## Computed maximum atomic spin moment and substitution energy of fluorine-doped crystals that contain oxygen

Listed below are 13 fluorine-doped crystals that contain oxygen together with their maximum atomic spin moment and substitution energy. These quantities were computed with PBE, and the calculations were run in VASP 6.6.1.

```
crystal    crystal structure                     defect  max. spin moment of an atom (μB)  substitution energy (eV)
Si2N2O                Cmc2_1  F-doped, cell of 30 atoms                              0.15                     3.741
Y2SiGeO7                  Cm  F-doped, cell of 33 atoms                              0.23                     1.756
LiO                 P6_3/mmc  F-doped, cell of 32 atoms                              0.25                    −1.873
TiO2                    Pbcn  F-doped, cell of 24 atoms                              0.28                    −0.110
LaYGeO5                   Pc  F-doped, cell of 32 atoms                              0.30                     0.519
LuScSi2O7                 C2  F-doped, cell of 33 atoms                              0.33                     2.482
Mg2TiGeO6                 R3  F-doped, cell of 40 atoms                              0.45                     0.317
YScTa2O8                  P2  F-doped, cell of 24 atoms                              0.45                     1.091
MgZnW2O8                  P2  F-doped, cell of 24 atoms                              0.65                     0.409
ZrHf2TiO8               Pmm2  F-doped, cell of 24 atoms                              0.68                     0.670
NiSbO3                    R3  F-doped, cell of 40 atoms                              1.44                    −0.346
LiCrO2                  C2/m  F-doped, cell of 32 atoms                              2.98                     1.012
LiNbMnO4              P4_322  F-doped, cell of 28 atoms                              4.36                     0.999
```

The values of the maximum atomic spin moment span the interval between 0.15 μB, found for F-doped Si2N2O, and 4.36 μB, found for F-doped LiNbMnO4. No evident connection between the substitution energy and the maximum atomic spin moment can be discerned in these data. A comparison of averages gives a mean maximum atomic spin moment of 2.53 μB for the 3 crystals that contain lithium, against 0.50 μB for all other entries.

All defects considered are neutral, with energies given relative to the pure elements as the source and sink of atoms.